## Table of crystals that contain fluorine with volume per atom and band gap

Below are 17 crystals that contain fluorine. Their volume per atom and band gap were calculated with LDA. The program was GPAW 26.7.0.

```
crystal,structure,volume per atom (Å³),band gap (eV)
K2WGeF12,Cmmm,14.74,1.8
CuAgF4,P2_1/c,11.47,0.0
K2WSnF12,Cmmm,15.50,2.2
Mg2SnPF3,P4/mmm,16.86,0.0
Sr2CaF6,P-3m1,14.34,6.8
CsHfF3,cubic perovskite,16.06,0.0
CsSrF3,cubic perovskite,20.15,6.3
Cu2NF,P-4m2,10.95,0.0
KMgF3,cubic perovskite,11.94,7.4
BaCdPF,P4/nmm,20.92,1.0
Cs2InTlF6,Fm-3m,19.50,3.6
Li4Cl3F,Pm-3m,13.90,5.5
Cs2RbBiF6,Fm-3m,21.79,4.5
CsCdF3,cubic perovskite,16.76,3.1
CdF2,fluorite,12.34,3.0
SrClF,half-Heusler,21.30,5.8
SrF2,fluorite,15.10,7.0
```

The largest volume per atom in the table belongs to Cs2RbBiF6, at 21.79 Å³. The smallest belongs to Cu2NF, at 10.95 Å³. Compare the volume per atom with the band gap. No clear pattern appears. The volume per atom of BaCdPF is 20.92 Å³, close to the 21.30 Å³ of SrClF. Yet the band gap of BaCdPF is 1.0 eV, while that of SrClF is 5.8 eV. Take the 5 crystals that contain caesium. Their volumes per atom average 18.85 Å³. The remaining crystals average 14.95 Å³.